## Exercise: Poisson's ratio, transverse speed of sound and mean nearest-neighbour distance across crystals that contain nitrogen

The table below lists the calculated Poisson's ratio, transverse speed of sound and mean nearest-neighbour distance of 7 crystals that contain nitrogen, obtained with MACE-MPA-0 in MACE.

```
crystal	structure	Poisson's ratio	transverse speed of sound (km/s)	mean nearest-neighbour distance (Å)
Ga2PN	Pmn2_1	0.265	2.750	2.094
Hf2V2N3	R3m	0.317	3.016	2.125
HfTiMoN3	I4mm	0.323	3.415	2.115
Al6AsP2N3	P3m1	0.328	3.796	2.056
Sc2AlGa3N6	Cm	0.279	4.025	1.970
Si3Ge3N8	Cc	0.261	4.949	1.765
Sc2CN	P4/mmm	0.242	5.113	2.311
```

Plotted against each other, transverse speed of sound and mean nearest-neighbour distance would show no clear trend in this table. At the top of the range stands Sc2CN, with a mean nearest-neighbour distance of 2.311 Å. At the bottom stands Si3Ge3N8, with 1.765 Å.